## Calculated densities: crystals with the zinc-blende structure

Calculations with r2SCAN+D4 in the unnamed plane-wave code gave densities for 7 crystals with the zinc-blende structure. The table collects the results. The mean atomic mass is not a calculated result. It follows from the formula.

```
crystal,density (g/cm³),mean atomic mass (u)
CuI,5.88,95.22
GaSb,5.59,95.74
GaAs,5.35,72.32
BAs,5.26,42.87
CdS,4.78,72.23
AlAs,3.73,50.95
BP,3.00,20.89
```

The mean atomic mass and the density tend to rise together in this table. The tendency fails for GaSb and CuI. The mean atomic mass is 95.74 u for GaSb and 95.22 u for CuI. The density is 5.59 g/cm³ for GaSb and 5.88 g/cm³ for CuI, so that of GaSb is lower.

Each atom of GaSb occupies 28.44 Å³. Each atom of CuI occupies 26.90 Å³. This is why GaSb is less dense, even with heavier atoms. Density is the mean atomic mass divided by the volume per atom. One element moves down its group in BAs 5.26 g/cm³, AlAs 3.73 g/cm³, GaAs 5.35 g/cm³. The density does not change monotonically.